# Table of maximum gap near the Fermi level and change in volume per atom for point defects in crystals that contain yttrium

This table covers maximum gap near the Fermi level and change in volume per atom for 17 point defects in crystals that contain yttrium. The numbers come from calculations. They were run in VASP with PBEsol.

| crystal | crystal structure | defect | max. gap near the Fermi level (eV) | change in volume (%) |
|---|---|---|---|---|
| YSc4InN6 | C2/m | Hf-doped, cell of 36 atoms | 0.69 | -0.07 |
| La3YO6 | Cm | 16.7% N | 3.10 | 1.03 |
| YSc5GaN7 | Cm | 7.14% S | 0.21 | 3.18 |
| LuYO3 | P-3m1 | Sr-doped, cell of 30 atoms | 4.29 | 2.96 |
| YAl7N8 | Cmmm | 12.5% C | 2.50 | 1.85 |
| CsY2AsC | P4mm | P-doped, cell of 30 atoms | 0.35 | 3.05 |
| Y2Si2O7 | C2/m | In-doped, cell of 33 atoms | 4.35 | 4.39 |
| YSc2In2N5 | I4mm | 10% Ti | 0.56 | -0.37 |
| Y2TaNbO8 | C2 | 6.25% P | 1.32 | 6.40 |
| RbYF4 | R-3m | Lu-doped, cell of 24 atoms | 7.01 | -1.26 |
| YAl3N4 | Cm | 12.5% C | 1.84 | 1.38 |
| YAlO3 | R32 | Hf-doped, cell of 40 atoms | 3.78 | -0.98 |
| YGa4InN6 | P3m1 | O-doped, cell of 36 atoms | 0.38 | 0.96 |
| YSc2InN4 | R-3m | 6.25% C | 0.54 | 0.68 |
| Y2AlGaN4 | P2/m | Ti-doped, cell of 32 atoms | 0.37 | -0.43 |
| YScAl4N6 | Cm | O-doped, cell of 36 atoms | 2.27 | -0.39 |
| YAlGaN3 | Cc | 25% Sn | 2.15 | 2.51 |

The top value of the change in volume per atom belongs to Y2TaNbO8 with 6.25% P: 6.40 %. The bottom value belongs to Lu-doped RbYF4: -1.26 %. Compare the change in volume per atom with the maximum gap near the Fermi level. No clear pattern appears. The mean change in volume per atom is 2.76 % for the 5 crystals that contain oxygen. It is 0.92 % for the remaining ones.